**The effective electron mass, minimum direct gap and effective hole mass of crystals that contain indium from calculation**

We start with 8 crystals that contain indium. Their effective electron mass, minimum direct gap and effective hole mass were calculated with mBJ in VASP, and the table shows the results. Keep in mind that a different method, PBEsol, was used to relax the crystal structures before these calculations were done. Calculations of this kind do not tell us whether all of these crystals can actually be made, and some of them exist only on paper.

| crystal | structure | electron mass (mₑ) | minimum direct gap (eV) | hole mass (mₑ) |
|---|---|---|---|---|
| AlGaIn2O6 | P-6m2 | 0.346 | 4.208 | 2.61 |
| ScGa2InO6 | R3 | 0.395 | 4.893 | 2.54 |
| Al3Ga2InN6 | Cm | 0.298 | 3.573 | 0.73 |
| ScZnInO4 | R3m | 0.402 | 3.409 | 2.06 |
| In3As2P | P3m1 | 0.067 | 0.837 | 0.15 |
| In2Cu2SeS3 | C2 | 0.145 | 0.641 | 0.47 |
| In2CdS4 | spinel | 0.211 | 2.867 | 1.13 |
| Sc2GaInO6 | Cm | 0.542 | 5.400 | 2.75 |

At one end of the range is Sc2GaInO6, whose effective hole mass is largest in the table at 2.75 mₑ, and at the other end is In3As2P, whose effective hole mass is smallest, at 0.15 mₑ. If you sort the table by minimum direct gap, you will find that a larger minimum direct gap generally means a larger effective hole mass. Look at ScGa2InO6 and AlGaIn2O6 to see that the rule is not strict: ScGa2InO6 has a larger minimum direct gap (4.893 eV against 4.208 eV), but a smaller effective hole mass (2.54 mₑ against 2.61 mₑ). If we separate out the 4 crystals that contain oxygen, their effective hole mass averages 2.49 mₑ, against 0.62 mₑ for the others.